The table below lists 10 crystals that contain molybdenum with their bulk modulus and minimum optical phonon frequency. All of these values come from PBEsol calculations run in CP2K.

```
crystal                bulk modulus (GPa)  min. optical phonon at Γ (cm⁻¹)
TiMo2N3 (P-6m2)                     346.6                            156.3
WMoN2 (P3m1)                        302.4                             94.0
HfMoN2 (P-6m2)                      262.3                            117.6
V2FeMo (Heusler)                    253.1                            229.7
NbMo2 (CdI2 type)                   247.1                            204.7
MoSiC2 (P3m1)                       223.7                            155.3
WMo2Si6 (C222)                      221.9                            169.9
PtMoSi (half-Heusler)               205.5                            224.4
AlMo (Cmmm)                         188.4                             77.5
CsMo2BiO8 (P-3m1)                    24.0                            -36.1
```

Sorting by bulk modulus tells you little about the minimum optical phonon frequency. The two don't follow each other in any obvious way in this set. Of all the crystals here, V2FeMo has the highest minimum optical phonon frequency, at 229.7 cm⁻¹, and CsMo2BiO8 has the lowest, at -36.1 cm⁻¹.

When you read these phonon frequencies, treat any negative value as an imaginary frequency. That is the sign that this form of the structure isn't stable.